## Maximum atomic spin moment and density of states near the Fermi level in point defects in crystals that contain cobalt

Here we compare maximum atomic spin moment and density of states near the Fermi level for 10 point defects in crystals that contain cobalt. The values come from calculations with r2SCAN, run in VASP. Each crystal structure was first relaxed with PBEsol, then used in these calculations.

```json
[
  {"crystal": "Co2Cu", "crystal structure": "P-3m1", "defect": "12.5% Fe", "max. spin moment of an atom (μB)": 2.8, "DOS within 0.4 eV of the Fermi level (states/eV per atom)": 0.7},
  {"crystal": "AlCoCu2", "crystal structure": "P4mm", "defect": "Pt-doped, cell of 32 atoms", "max. spin moment of an atom (μB)": 1.1, "DOS within 0.4 eV of the Fermi level (states/eV per atom)": 0.6},
  {"crystal": "TiCo2Sn", "crystal structure": "Heusler", "defect": "12.5% Mo", "max. spin moment of an atom (μB)": 1.3, "DOS within 0.4 eV of the Fermi level (states/eV per atom)": 0.2},
  {"crystal": "Al4Co3Ni2Ru3", "crystal structure": "P2/m", "defect": "11.1% Pd", "max. spin moment of an atom (μB)": 1.4, "DOS within 0.4 eV of the Fermi level (states/eV per atom)": 0.8},
  {"crystal": "Al3CoNiIr", "crystal structure": "P4mm", "defect": "8.33% Ge", "max. spin moment of an atom (μB)": 0.8, "DOS within 0.4 eV of the Fermi level (states/eV per atom)": 0.3},
  {"crystal": "Co", "crystal structure": "hcp", "defect": "Re-doped, cell of 36 atoms", "max. spin moment of an atom (μB)": 1.8, "DOS within 0.4 eV of the Fermi level (states/eV per atom)": 0.9},
  {"crystal": "CoNi3PdPt3", "crystal structure": "P-4m2", "defect": "16.7% Cu", "max. spin moment of an atom (μB)": 2.2, "DOS within 0.4 eV of the Fermi level (states/eV per atom)": 0.9},
  {"crystal": "TaCo2", "crystal structure": "P6_3/mmc", "defect": "12.5% Fe", "max. spin moment of an atom (μB)": 2.3, "DOS within 0.4 eV of the Fermi level (states/eV per atom)": 1.2},
  {"crystal": "NbCo2Ni", "crystal structure": "P4/mmm", "defect": "25% Zr", "max. spin moment of an atom (μB)": 0.7, "DOS within 0.4 eV of the Fermi level (states/eV per atom)": 0.4},
  {"crystal": "ScCo2Sn", "crystal structure": "Heusler", "defect": "Ta-doped, cell of 32 atoms", "max. spin moment of an atom (μB)": 1.0, "DOS within 0.4 eV of the Fermi level (states/eV per atom)": 0.4}
]
```

In most cases, the density of states near the Fermi level is higher when the maximum atomic spin moment is larger. This is a tendency, not a law. Take Co2Cu with 12.5% Fe and Re-doped Co. Co2Cu with 12.5% Fe has the larger maximum atomic spin moment, 2.8 μB against 1.8 μB. But its density of states near the Fermi level is lower, 0.7 states/eV per atom against 0.9 states/eV per atom. The same happens with TiCo2Sn with 12.5% Mo and NbCo2Ni with 25% Zr. Here TiCo2Sn with 12.5% Mo has a larger maximum atomic spin moment (1.3 μB, compared with 0.7 μB for NbCo2Ni with 25% Zr). Its density of states near the Fermi level, however, is lower. The values are 0.2 states/eV per atom for TiCo2Sn with 12.5% Mo and 0.4 states/eV per atom for NbCo2Ni with 25% Zr. Of all the crystals here, Co2Cu with 12.5% Fe has the largest maximum atomic spin moment. Its value is 2.8 μB. The smallest maximum atomic spin moment is that of NbCo2Ni with 25% Zr, 0.7 μB. Split the table in two. The 3 crystals that contain aluminium average 1.1 μB in maximum atomic spin moment, the others 1.7 μB.